## Results for elastic constant C33, Debye temperature and elastic constant C13 of crystals that contain germanium

The table below lists the elastic constant C33, Debye temperature and elastic constant C13 of 8 crystals that contain germanium. All values were calculated with PBEsol using Quantum ESPRESSO.

```json
[
  {"crystal": "GeSiC2", "structure": "R3m", "C33 (GPa)": 463, "elastic Debye temperature (K)": 835, "C13 (GPa)": 42},
  {"crystal": "Si3Ge", "structure": "R3m", "C33 (GPa)": 183, "elastic Debye temperature (K)": 522, "C13 (GPa)": 39},
  {"crystal": "Si3Ge", "structure": "P3m1", "C33 (GPa)": 201, "elastic Debye temperature (K)": 518, "C13 (GPa)": 34},
  {"crystal": "SiGe", "structure": "P-3m1", "C33 (GPa)": 185, "elastic Debye temperature (K)": 437, "C13 (GPa)": 32},
  {"crystal": "GeS", "structure": "R3m", "C33 (GPa)": 59, "elastic Debye temperature (K)": 359, "C13 (GPa)": 33},
  {"crystal": "LaAlGe", "structure": "I4_1md", "C33 (GPa)": 171, "elastic Debye temperature (K)": 351, "C13 (GPa)": 52},
  {"crystal": "GeSnS2", "structure": "P4/mmm", "C33 (GPa)": 170, "elastic Debye temperature (K)": 316, "C13 (GPa)": 15},
  {"crystal": "GeSe", "structure": "R3m", "C33 (GPa)": 57, "elastic Debye temperature (K)": 290, "C13 (GPa)": 30}
]
```

Of all entries, the Debye temperature of GeSiC2 is the highest, with 835 K. The Debye temperature of GeSe is the lowest, with 290 K. The elastic constant C33 tends to be higher where the Debye temperature is higher. Comparison of Si3Ge (R3m) with Si3Ge (P3m1) shows a departure from this pattern. The Debye temperature of Si3Ge (R3m) is higher (522 K compared with 518 K), whereas its elastic constant C33 is lower (183 GPa compared with 201 GPa).